# Results for density and mean nearest-neighbour distance of crystals that contain zinc

The following table gives the calculated density and mean nearest-neighbour distance of 17 crystals that contain zinc. The calculations were carried out with PET-OMAD-S in UPET. The mean atomic mass is included for comparison. It is obtained from the formula rather than from the calculations.

\begin{tabular}{lrrrr}
\hline
crystal & structure & density (g/cm³) & mean nearest-neighbour distance (Å) & mean atomic mass (u) \\
\hline
ZnSiO3 & Ibam & 3.38 & 1.69 & 28.29 \\
ZnCdO2 & R3m & 6.30 & 2.01 & 52.45 \\
ZnSnN2 & Pm & 6.50 & 2.02 & 53.03 \\
Zn4Se3O & P-43m & 5.54 & 2.19 & 64.30 \\
ZnCu2GeS4 & I-4 & 4.49 & 2.27 & 49.17 \\
Zn5TeS4 & I-4m2 & 4.65 & 2.36 & 58.27 \\
Zn7CdTeSe3S4 & Pm & 4.99 & 2.38 & 66.43 \\
Zn2CdSeS2 & Imm2 & 4.87 & 2.38 & 64.38 \\
MgZn3Se2S2 & P3m1 & 4.25 & 2.39 & 55.31 \\
ZnGeAs2 & Aem2 & 5.31 & 2.42 & 71.96 \\
ZnCdGe2As4 & I-4 & 5.45 & 2.47 & 77.84 \\
ZnBeCdTe3 & P3m1 & 5.63 & 2.56 & 94.93 \\
Zr2ZnInNi & Cmmm & 7.90 & 2.61 & 84.27 \\
Zn4SnTe4Se & Cm & 6.16 & 2.62 & 96.96 \\
Li2Zn & I4/mmm & 2.77 & 2.70 & 26.42 \\
ZnHg4Te5 & P1 & 7.54 & 2.74 & 150.57 \\
MgZnCd2 & Heusler & 6.88 & 2.91 & 78.63 \\
\hline
\end{tabular}

In general, a higher density is accompanied by a higher mean atomic mass, although the relation is not strict. An exception is provided by ZnCdO2 and Zn7CdTeSe3S4. The density is higher for ZnCdO2, at 6.30 g/cm³ compared with 4.99 g/cm³, yet the mean atomic mass of ZnCdO2 is lower, at 52.45 u compared with 66.43 u. Despite the heavier atoms of Zn7CdTeSe3S4, its density is lower than that of ZnCdO2. This follows wholly from the larger volume per atom of Zn7CdTeSe3S4, which is 22.10 Å³, compared with 13.81 Å³ for ZnCdO2. The highest density in the table is found for Zr2ZnInNi (7.90 g/cm³), and the lowest density for Li2Zn (2.77 g/cm³).